# Table of Debye temperature and bulk modulus for crystals of space group Pm-3m

Calculations with PET-OMAD-S in UPET 0.3.1 gave the Debye temperature and bulk modulus shown here for 15 crystals of space group Pm-3m.

| crystal | elastic Debye temperature (K) | bulk modulus (GPa) |
|---|---|---|
| ZrW3N4 | 440 | 372 |
| TaNb3C4 | 566 | 278 |
| TiGa3N4 | 729 | 243 |
| Sr3CaO4 | 470 | 94 |
| ScPb3S4 | 221 | 63 |
| Y3ScSb4 | 262 | 61 |
| ZnCd3Te4 | 195 | 60 |
| SrCa3S4 | 410 | 57 |
| Sr3CaS4 | 348 | 53 |
| Mg8Si3Ge | 495 | 51 |
| Sr3CaSe4 | 273 | 49 |
| Ba3PbSe4 | 194 | 40 |
| RbAg3Br4 | 146 | 34 |
| Na4I3Br | 169 | 17 |
| Cs3RbBr4 | 118 | 12 |

Crystals with a higher Debye temperature tend to have a higher bulk modulus. Against the trend, Mg8Si3Ge, although its Debye temperature (495 K) is higher than that of ScPb3S4 (221 K), has a bulk modulus of 51 GPa, which is lower than the 63 GPa of ScPb3S4.